The table lists the mean nearest-neighbour distance and band gap of 12 crystals that contain sodium, which we calculate with PBE in VASP 6.6.1. Unlike the other columns, the mean atomic mass depends only on the formula.

| crystal | structure | mean nearest-neighbour distance (Å) | mean atomic mass (u) | band gap (eV) |
|---|---|---|---|---|
| NaLiCl2O8 | Amm2 | 1.595 | 19 | 5.4 |
| NaLuO2 | R-3m | 2.327 | 57 | 3.6 |
| NaSr2LiH6 | Fm-3m | 2.080 | 21 | 1.8 |
| BaNaHfBiO6 | F-43m | 2.254 | 64 | 1.2 |
| NaGaO2 | P6_3/mmc | 2.066 | 31 | 1.1 |
| Na2TiMoO6 | Pmm2 | 1.944 | 29 | 0.8 |
| Na2O | Pn-3m | 2.188 | 21 | 0.6 |
| NaAuTe4 | P2/c | 2.774 | 122 | 0.4 |
| Na6SiO | P-6m2 | 2.704 | 23 | 0.0 |
| NaSn2As2 | C2/m | 2.801 | 82 | 0.0 |
| NaAlHg2As2 | Ibam | 2.692 | 100 | 0.0 |
| K3NaCu4Mo4N8 | I-4m2 | 2.155 | 45 | 0.0 |

A larger mean nearest-neighbour distance tends to go with a higher mean atomic mass in this set. Na2O and NaGaO2 run against this tendency: Na2O has the larger mean nearest-neighbour distance of the two (2.188 Å against 2.066 Å), yet its mean atomic mass, 21 u, is lower than that of NaGaO2, 31 u. The mean nearest-neighbour distance reaches its maximum for NaSn2As2 (2.801 Å) and its minimum for NaLiCl2O8 (1.595 Å).

As is usual for PBE, the calculated band gaps tend to fall below measured values.